For each of 13 point defects in crystals that contain tellurium, the table gives the defect formation energy and maximum shift of a host atom as calculated with PBEsol in the unnamed plane-wave code.

| crystal | crystal structure | defect | defect formation energy (eV) | max. shift of a host atom (Å) |
|---|---|---|---|---|
| ZnCoTe2 | P-4m2 | Co interstitial, +3% biaxial strain in the (001) plane, cell of 33 atoms | 1.04 | 0.08 |
| GeBi2Te4 | – | Bi vacancy (site 1 of 2), sheet, cell of 27 atoms | 1.53 | 0.43 |
| AuPd2Te6 | P-31m | Te vacancy, cell of 26 atoms | 1.35 | 0.84 |
| Zn5CdTe6 | Cm | Te vacancy (site 1 of 6), cell of 23 atoms | 3.04 | 1.22 |
| ZnCdTeSe | Cm | Zn-on-Cd antisite (site 2 of 3), cell of 24 atoms | −0.02 | 0.17 |
| Cd7HgTe2Se6 | Amm2 | Te-on-Cd antisite (site 4 of 4), cell of 32 atoms | 2.45 | 0.29 |
| CdAg2GeTe4 | I-4 | Cd-on-Ge antisite, cell of 32 atoms | 0.09 | 0.20 |
| Ge3Sn3Te5S | P1 | S interstitial, cell of 25 atoms | 0.73 | 1.08 |
| La4InTe3 | I4/mmm | In interstitial, cell of 33 atoms | 2.55 | 0.37 |
| MgZnTe2 | R3m | Zn vacancy (site 1 of 2), cell of 31 atoms | 2.58 | 0.25 |
| LuTe2 | P4/nmm | Te vacancy (5-fold site), cell of 23 atoms | 3.31 | 0.18 |
| Bi2Sb2Te5Se | – | Se-on-Bi antisite (next to 1 Se and 5 Te), sheet, cell of 20 atoms | 1.28 | 0.73 |
| Si2Te | – | Si-on-Te antisite, sheet, cell of 24 atoms | 1.23 | 0.71 |

No clear pattern links the maximum shift of a host atom to the defect formation energy in these data. The maximum shift of a host atom ranges from 0.08 Å for the Co interstitial in ZnCoTe2 to 1.22 Å for the Te vacancy in Zn5CdTe6. Defect energies refer to neutral defects, with atoms exchanged with the pure elements.